We calculated the maximum atomic spin moments of 13 crystals of space group P4/mmm that contain oxygen with PBEsol. The calculations used FLEUR. The table gives the results. Structural relaxation was done separately, with PBE. The mean atomic mass is not a calculated result. It follows from the formula.

```
crystal	mean atomic mass (u)	max. spin moment of an atom (μB)
LaYFe2O6	43.55	2.52
Ba2HfVO6	60.01	0.86
DyBi2O4F	82.93	4.92
DyBi2IO4	96.42	4.89
DyBi2ClO4	84.99	4.90
DyBi2BrO4	90.55	4.90
Sr2NbRuO6	46.52	0.78
TaFePb2O6	74.72	3.45
Ba2MnNiO6	48.43	2.29
NbFeSn2O6	48.22	3.17
Ba2ZrVO6	51.28	0.85
Ba2TaFeO6	60.74	3.49
TiNbPb2O6	65.12	0.00
```

The maximum atomic spin moment ranges from 0.00 μB for TiNbPb2O6 to 4.92 μB for DyBi2O4F. The maximum atomic spin moment largely follows the mean atomic mass. Crystals with a higher mean atomic mass mostly show a larger maximum atomic spin moment. TiNbPb2O6 and LaYFe2O6 go against this trend. The mean atomic mass of TiNbPb2O6 is higher (65.12 u against 43.55 u). Yet its maximum atomic spin moment is smaller: 0.00 μB against 2.52 μB. Ba2HfVO6 and NbFeSn2O6 form another counterexample. The mean atomic mass of Ba2HfVO6 is higher (60.01 u against 48.22 u), while its maximum atomic spin moment is smaller (0.86 μB against 3.17 μB).